For each of 8 crystals that contain oxygen, the table shows the longitudinal speed of sound, minimum direct gap and density. These are calculated values (PBE, SIESTA 5.4.2).

\begin{tabular}{lrrr}
\hline
crystal & longitudinal speed of sound (km/s) & minimum direct gap (eV) & density (g/cm³) \\
\hline
RbLaSeO (Pmm2) & 3.3 & 1.19 & 4.098 \\
K2MgO2 (Immm) & 5.1 & 1.13 & 2.368 \\
LaOF (P4/nmm) & 5.4 & 4.75 & 5.875 \\
InCuO2 (P6\_3/mmc) & 5.1 & 0.51 & 6.027 \\
HfPbO3 (cubic perovskite) & 5.4 & 2.44 & 10.016 \\
MgZnAl4O8 (F-43m) & 8.8 & 4.38 & 3.931 \\
Ba2LuNbO6 (Fm-3m) & 6.0 & 2.91 & 7.021 \\
Ba2LaNbO6 (C2/m) & 5.4 & 3.12 & 6.058 \\
\hline
\end{tabular}

The range of longitudinal speed of sound runs from 3.3 km/s for RbLaSeO up to 8.8 km/s for MgZnAl4O8. There is a clear tendency here. Where the minimum direct gap is larger, the longitudinal speed of sound is usually higher too.

LaOF and Ba2LuNbO6 run the other way. The minimum direct gap of LaOF, at 4.75 eV, is larger than the 2.91 eV of Ba2LuNbO6, yet the longitudinal speed of sound of LaOF is lower, at 5.4 km/s against 6.0 km/s. Crystals that contain lanthanum (3 of them) average 4.7 km/s in longitudinal speed of sound, against 6.1 km/s for the remainder. Volumes from PBE tend to be a little too large, which makes the densities a little too low.